### Crystals of space group Fdd2: density and lattice parameter b

Calculations with AM05 in SIESTA gave density and lattice parameter b for 8 crystals of space group Fdd2, as tabulated below. Unlike the other columns, mean atomic mass follows from the formula alone.

| crystal | density (g/cm³) | mean atomic mass (u) | b (Å) |
|---|---|---|---|
| VSiGe | 6.3 | 51 | 8.518 |
| VGaGe | 7.4 | 64 | 8.580 |
| VAlGe | 5.8 | 50 | 8.645 |
| VGeSn | 7.9 | 81 | 9.035 |
| SrSbBr | 4.7 | 96 | 10.390 |
| BaSbBr | 4.9 | 113 | 10.414 |
| CaSbBr | 4.3 | 81 | 11.637 |
| Au2O3 | 11.2 | 88 | 12.776 |

Knowing density gives no clear indication of mean atomic mass for these crystals. The 3 crystals that contain bromine have a mean density of 4.6 g/cm³. The others average 7.7 g/cm³.